The table below lists the lattice parameter a, Drude plasma energy and product of resistivity and mean free path of 8 crystals with the antifluorite structure. All values were calculated with PBEsol in GPAW.

```
crystal  a (Å)  Drude plasma energy (eV)  resistivity × mean free path (×10⁻¹⁶ Ω m²)
Al2Pt     5.90                      8.01                                        8.16
Ga2Pt     5.93                      8.27                                        8.10
Al2Au     6.01                      7.60                                       10.20
Ga2Au     6.10                      7.64                                       10.31
Li2Sn     6.49                      5.78                                       10.18
In2Au     6.53                      7.47                                       10.97
Mg2Cd     6.65                      7.18                                        9.93
Mg2Sb     6.83                      6.48                                        9.32
```

A larger lattice parameter a usually goes together with a lower Drude plasma energy in this table. Mg2Cd and Li2Sn run against this tendency. Mg2Cd has the larger lattice parameter a (6.65 Å against 6.49 Å), yet its Drude plasma energy is higher (7.18 eV against 5.78 eV). The lattice parameter a increases at every step of the series Al2Au 6.01 Å, Ga2Au 6.10 Å, In2Au 6.53 Å.